Using VASP with RPA@r2SCAN, we computed the formation energies for a set of 8 crystals of two elements, listed in the table that follows. All calculations start from structures relaxed earlier with r2SCAN. One column, the mean atomic mass, is simply worked out from the formula rather than calculated.

<table>
<tr><th>crystal</th><th>structure</th><th>mean atomic mass (u)</th><th>formation energy (eV/atom)</th></tr>
<tr><td>NiC</td><td>Cmcm</td><td>35.4</td><td>0.6167</td></tr>
<tr><td>SiGe3</td><td>P-4m2</td><td>61.5</td><td>0.0051</td></tr>
<tr><td>RhIr</td><td>R-3m</td><td>147.6</td><td>-0.0467</td></tr>
<tr><td>InAs</td><td>NiAs type</td><td>94.9</td><td>-0.0485</td></tr>
<tr><td>MoAs</td><td>WC type</td><td>85.4</td><td>-0.2847</td></tr>
<tr><td>VPt2</td><td>Immm</td><td>147.0</td><td>-0.6056</td></tr>
<tr><td>TaRh3</td><td>Cu3Au type</td><td>122.4</td><td>-0.6193</td></tr>
<tr><td>AlAs</td><td>zinc blende</td><td>51.0</td><td>-0.6667</td></tr>
</table>

Among these crystals, NiC has the highest formation energy, at 0.6167 eV/atom, while AlAs has the lowest formation energy, at -0.6667 eV/atom. In this table, the formation energy and the mean atomic mass show no clear relation to each other.